# Table of maximum atomic spin moments for crystals that contain tin

For 10 crystals that contain tin, the maximum atomic spin moments were calculated with LDA using FLEUR, and the results are collected below. All calculations used structures relaxed beforehand with PBEsol. The mean atomic mass is not a calculated result but follows from the chemical formula.

```
crystal             mean atomic mass (u)  max. spin moment of an atom (μB)
CaTi2Sn2 (P4/nmm)                   74.6                               0.4
Sr2RuSnO6 (I4/m)                    49.1                               1.2
FeCoSn2 (P2/m)                      88.0                               1.4
Mn3Sn (P6_3/mmc)                    70.9                               1.4
Fe6AuSn4 (R-3m)                     91.5                               2.0
NbFeSn2O6 (P4/mmm)                  48.2                               2.1
FeRu2Sn (Heusler)                   94.2                               3.0
NdAuSn (P6_3mc)                    153.3                               3.2
MnRh2Sn (Heusler)                   94.9                               3.6
MnAg2Sn (Heusler)                   97.3                               3.7
```

MnAg2Sn has the largest maximum atomic spin moment (3.7 μB) and CaTi2Sn2 the smallest maximum atomic spin moment (0.4 μB). Across the table, a higher mean atomic mass and a larger maximum atomic spin moment generally occur together. Exceptions exist. One is CaTi2Sn2, whose mean atomic mass of 74.6 u is higher than the 48.2 u of NbFeSn2O6, while its maximum atomic spin moment of 0.4 μB is smaller than the 2.1 μB of NbFeSn2O6. The mean maximum atomic spin moment is 2.9 μB among the 3 crystals that contain manganese and 1.9 μB among the rest.